## Memo on lattice parameter a, band gap, Debye temperature and elastic constant C44 of crystals with the spinel structure

The table below lists the lattice parameter a, band gap, Debye temperature and elastic constant C44 of 9 crystals with the spinel structure, which I calculated with r2SCAN in VASP 6.6.1.

```
crystal,a (Å),band gap (eV),elastic Debye temperature (K),C44 (GPa)
Hf2SiN4,8.625,0.000,617.0,165
In2CdSe4,11.447,0.726,200.5,32
Cr2CdSe4,10.810,0.784,263.7,37
HgAl2Se4,10.892,0.918,254.5,46
Al2CdSe4,10.865,2.041,283.2,47
Ge2SiN4,8.061,2.234,943.8,273
MgGa2O4,8.351,4.054,622.3,120
Mg2SiO4,8.052,5.981,949.6,142
MgAl2O4,8.078,6.226,864.8,156
```

The Debye temperature ranges from 200.5 K for In2CdSe4 to 949.6 K for Mg2SiO4. Sorting the table by lattice parameter a puts most crystals in roughly the reverse order by Debye temperature, so a larger lattice parameter a usually means a lower Debye temperature.

An example against the trend: Al2CdSe4 has a larger lattice parameter a than Cr2CdSe4, 10.865 Å compared with 10.810 Å, and still a higher Debye temperature, 283.2 K compared with 263.7 K. Mean Debye temperature: 250.5 K for the 4 crystals that contain selenium, 799.5 K for the others.